This table covers minimum direct gaps for 11 crystals that contain sulfur. The numbers come from calculations. They were run in SIESTA 5.4.2 with PBEsol. The crystal structures were relaxed beforehand with PBE. One column is not computed: the mean atomic mass. It is taken from the formula.

```
crystal            mean atomic mass (u)  minimum direct gap (eV)
ZnHgS2 (P3m1)                        83                     0.17
SnPb4Se3S2 (R-3m)                   125                     0.25
Ge3SnSe3S (R3m)                      76                     0.44
Pb4TeSeS2 (R3m)                     137                     0.56
Ba3ZnP2S (P4/mmm)                    82                     0.94
CdS (wurtzite)                       72                     1.16
KAuS5 (Ibam)                         57                     1.78
AlCuS2 (I-42d)                       39                     1.90
Ba2Hf2SO5 (Pmmm)                     74                     2.25
CaLu2S4 (spinel)                     74                     2.41
Mg2SeS (P3m1)                        40                     2.64
```

Compare the minimum direct gap with the mean atomic mass. Crystals with a larger minimum direct gap mostly have a lower mean atomic mass. This is a tendency, not a rule. CaLu2S4 and KAuS5 break this trend. CaLu2S4 has the larger minimum direct gap of the two, 2.41 eV against 1.78 eV. Yet its mean atomic mass is higher: 74 u against 57 u.